The minimum direct gap, minimum optical phonon frequency and refractive index given here for 12 crystals of three elements are computed values. They come from PBEsol calculations carried out with VASP.

| crystal | minimum direct gap (eV) | min. optical phonon at Γ (cm⁻¹) | long-wavelength refractive index |
|---|---|---|---|
| CsAsF6 (R-3) | 5.36 | 47 | 1.4 |
| CaTiF6 (Fm-3m) | 4.82 | 14 | 1.5 |
| CaPbF4 (R-3m) | 4.85 | 87 | 1.7 |
| KAsO2 (Pbcm) | 3.74 | 39 | 1.8 |
| Ti2GeO6 (C2) | 3.86 | 81 | 1.9 |
| Si3SnO8 (Pmmm) | 3.04 | 134 | 1.9 |
| Li3BN2 (I4_1/amd) | 3.24 | 135 | 2.0 |
| SrHfO3 (Imma) | 4.06 | 72 | 2.1 |
| YTaO4 (Cmmm) | 2.70 | -98 | 2.2 |
| LiMgN (half-Heusler) | 2.44 | 446 | 2.2 |
| MgZnS2 (R3m) | 2.37 | 69 | 2.2 |
| Mg3Te2S (I-4m2) | 2.02 | 45 | 2.3 |

Refractive index and minimum direct gap tend to move in opposite directions. Where the refractive index is higher, the minimum direct gap is usually smaller. The trend does not hold for SrHfO3 and Si3SnO8. SrHfO3 has a higher refractive index than Si3SnO8 (2.1 and 1.9). Its minimum direct gap of 4.06 eV is still larger than the 3.04 eV of Si3SnO8. Of all crystals listed, CsAsF6 has the largest minimum direct gap (5.36 eV). Mg3Te2S has the smallest minimum direct gap (2.02 eV). Splitting the table helps here. The 3 crystals that contain fluorine average 5.01 eV in minimum direct gap, and the rest average 3.05 eV. The phonon frequencies below follow the usual convention. Imaginary frequencies are written with a negative sign. Any such frequency indicates that the structure is unstable in this form.